We calculated density and volume per atom for 18 crystals of space group P3m1 with r2SCAN in VASP 6.6.1, and the results are collected in the table below. As usual with this kind of calculation, it is not clear that every crystal here can be made. Some exist only on paper.

| crystal | density (g/cm³) | volume per atom (Å³) |
|---|---|---|
| Al6As3P2N | 3.2 | 19.821 |
| Al5GaP2N4 | 3.4 | 13.287 |
| Al2SbP | 3.5 | 24.725 |
| AlSb2AsP2 | 3.7 | 30.186 |
| Si7SnC8 | 3.9 | 10.998 |
| Y3Al2BN6 | 4.2 | 13.614 |
| AlIn2SbP2 | 4.6 | 26.776 |
| ZnCdSeS | 5.0 | 23.997 |
| SiSn7 | 5.4 | 33.248 |
| In6As3P2N | 5.4 | 25.285 |
| MgCd2CoO4 | 5.5 | 14.026 |
| In6AsP2N3 | 5.8 | 20.714 |
| ScCuTe2 | 5.8 | 26.019 |
| GeSnC4 | 6.0 | 11.117 |
| ZrZnN2 | 6.2 | 12.311 |
| CoPd3Te2SeS | 8.3 | 18.657 |
| WMoC2 | 10.1 | 12.523 |
| HfWB | 14.1 | 14.682 |

There is no obvious pattern connecting volume per atom with density in the table. As a reminder, density = mean atomic mass / volume per atom. In u and Å³ this comes out in g/cm³ after multiplying by 1.6605.